The table lists density of states near the Fermi level, density and mean nearest-neighbour distance for 7 crystals of space group Pm that contain tin, calculated at the PBEsol level with VASP 6.6.1.

\begin{tabular}{lrrr}
\hline
crystal & DOS within 0.2 eV of the Fermi level (states/eV per atom) & density (g/cm³) & mean nearest-neighbour distance (Å) \\
\hline
Ag2PdSn & 0.36 & 10.64 & 2.834 \\
NiAg5Sn2 & 0.37 & 10.11 & 2.798 \\
InCuAgSn & 0.35 & 8.60 & 2.701 \\
Pt4SiSn3 & 0.26 & 13.25 & 2.573 \\
CoNi2Cu3Sn2 & 0.60 & 9.67 & 2.566 \\
Ti4GeSn2C & 0.70 & 5.85 & 2.403 \\
Ge3Sn4C & 0.22 & 5.76 & 2.348 \\
\hline
\end{tabular}

The density tends to follow the mean nearest-neighbour distance: a larger mean nearest-neighbour distance usually comes with a higher density. NiAg5Sn2 and Pt4SiSn3 go against this tendency: NiAg5Sn2 has the larger mean nearest-neighbour distance (2.798 Å against 2.573 Å), yet its density is lower (10.11 g/cm³ against 13.25 g/cm³). The mean nearest-neighbour distances span 2.348 Å (Ge3Sn4C) to 2.834 Å (Ag2PdSn).